The following table contains the calculated formation energy and volume per atom for 14 crystals that contain tin. All values were obtained with PBE in GPAW.

\begin{tabular}{lrr}
\hline
crystal & formation energy (eV/atom) & volume per atom (Å³) \\
\hline
BaSrZrSnO6 (I-4) & -2.7515 & 14.4 \\
RbKLa2Sn4O12 (I4/mmm) & -2.0870 & 13.9 \\
CdSnO3 (Pnma) & -1.3896 & 12.5 \\
NaSnHBr2 (P4/mmm) & -0.6430 & 28.2 \\
Ti2FeNiSn2 (P-4m2) & -0.3198 & 17.9 \\
Li2SnPb (P4/mmm) & -0.3044 & 21.6 \\
Ti4AlMo2Sn (R-3m) & -0.2842 & 16.6 \\
NaSn2As2 (R-3m) & -0.2553 & 26.7 \\
ZrTi2Cd2Sn2 (Fmmm) & -0.1710 & 20.6 \\
Cd4CuAuSn4 (C2) & 0.0024 & 24.2 \\
SnSb7 (R3m) & 0.0095 & 31.4 \\
SiGeSn2 (Pmm2) & 0.1147 & 28.8 \\
Ge4SnPb3 (Amm2) & 0.1837 & 32.3 \\
SnGeSiC (R3m) & 0.3738 & 19.1 \\
\hline
\end{tabular}

The largest volume per atom in the set belonged to Ge4SnPb3, at 32.3 Å³, while CdSnO3 had the smallest volume per atom, at 12.5 Å³. In most cases, a larger volume per atom was accompanied by a higher formation energy. The trend was broken by NaSnHBr2 and SnGeSiC: although the volume per atom was larger for NaSnHBr2 (28.2 Å³) than for SnGeSiC (19.1 Å³), the formation energy of NaSnHBr2 was lower, at -0.6430 eV/atom against 0.3738 eV/atom. Grouping the crystals showed that the 3 that contain oxygen had an average volume per atom of 13.6 Å³, while the remaining ones had an average of 24.3 Å³.